# Density, maximum atomic spin moment and volume per atom in crystals of space group Fm-3m

For 15 crystals of space group Fm-3m I computed the density, maximum atomic spin moment and volume per atom using PBE as implemented in the unnamed code. The values are collected below.

| crystal | density (g/cm³) | max. spin moment of an atom (μB) | volume per atom (Å³) |
|---|---|---|---|
| Cs2MoCl6 | 3.196 | 1.34 | 33.16 |
| AlFe3 | 6.831 | 2.40 | 11.82 |
| Ba2NbRuO6 | 6.939 | 0.60 | 13.51 |
| KCa2OsO6 | 4.435 | 0.20 | 15.18 |
| Cs2ZnMoF6 | 3.752 | 1.08 | 23.95 |
| Co8CN | 7.981 | 2.01 | 10.35 |
| ZrCoF6 | 3.263 | 2.59 | 16.80 |
| MnNi6O8 | 6.004 | 2.43 | 9.87 |
| Fe3Si | 7.392 | 2.52 | 10.99 |
| Ba2TiRuO6 | 6.632 | 1.06 | 13.01 |
| MnHg2ReO6 | 9.907 | 3.36 | 12.38 |
| Cs3CeF6 | 3.963 | 0.92 | 27.35 |
| Na6MnCl8 | 2.174 | 4.40 | 24.27 |
| ScMn2SbO6 | 4.891 | 4.62 | 12.65 |
| Ru3Mo | 11.272 | 1.02 | 14.70 |

There is a tendency for the volume per atom to be smaller in crystals whose density is higher, but it does not hold for every pair. Ru3Mo does not fit this: its density is higher than that of MnNi6O8 (11.272 g/cm³ against 6.004 g/cm³), yet its volume per atom is larger (14.70 Å³ against 9.87 Å³).

The higher density of Ru3Mo compared with MnNi6O8 is explained by its heavier atoms, 99.79 u on average against 35.67 u. That more than makes up for its larger volume per atom. For the 3 entries that contain ruthenium, the mean density comes to 8.281 g/cm³, compared with 5.316 g/cm³ for all others.